# Table of volume per atom and lattice parameter c for crystals of space group Cmmm

For 6 crystals of space group Cmmm I ran optPBE-vdW calculations in VASP 6.6.1 to get the volume per atom and lattice parameter c. The values are in the table.

| crystal | volume per atom (Å³) | c (Å) |
|---|---|---|
| Ti4C3O | 10.19 | 3.06 |
| Hf4C3O | 12.49 | 3.28 |
| ScAlN2 | 13.12 | 3.30 |
| VMoGe4 | 15.35 | 4.71 |
| TiAuPd | 16.49 | 4.79 |
| AlWS4 | 19.48 | 3.46 |

I see a tendency for the lattice parameter c to be larger where the volume per atom is larger. One exception is AlWS4: its volume per atom is larger than that of VMoGe4 (19.48 Å³ against 15.35 Å³), yet its lattice parameter c is smaller (3.46 Å against 4.71 Å).